Computed Young's modulus, transverse speed of sound and density for a set of crystals of space group I4/mmm

In what follows, 12 crystals of space group I4/mmm are compared by their Young's modulus, transverse speed of sound and density, all calculated with PBEsol in the unnamed plane-wave code.

| crystal | Young's modulus (GPa) | transverse speed of sound (km/s) | density (g/cm³) |
|---|---|---|---|
| NbGe2 | 294 | 3.9 | 8.3 |
| Ta2Mo3 | 282 | 2.8 | 13.4 |
| FeSiGe | 267 | 4.1 | 6.6 |
| ThFe2Si2 | 236 | 3.3 | 8.7 |
| Sc2AlC2 | 234 | 5.3 | 3.5 |
| Sr2SiO4 | 211 | 4.0 | 5.3 |
| Cu2PtRh | 179 | 2.2 | 13.6 |
| AlPd8 | 155 | 2.2 | 11.3 |
| YSc2InAs4 | 107 | 2.7 | 5.6 |
| Ba2CuTeO6 | 101 | 2.3 | 7.0 |
| HfH2 | 99 | 1.7 | 11.8 |
| Mg4Bi2O | 67 | 2.0 | 6.2 |

With 5.3 km/s, Sc2AlC2 has the highest transverse speed of sound in the table, and HfH2 has the lowest, at 1.7 km/s. Where the transverse speed of sound is higher, the Young's modulus is usually higher too. For Sc2AlC2, the transverse speed of sound of 5.3 km/s exceeds the 3.9 km/s of NbGe2, yet its Young's modulus is lower, 234 GPa against 294 GPa, contrary to the trend.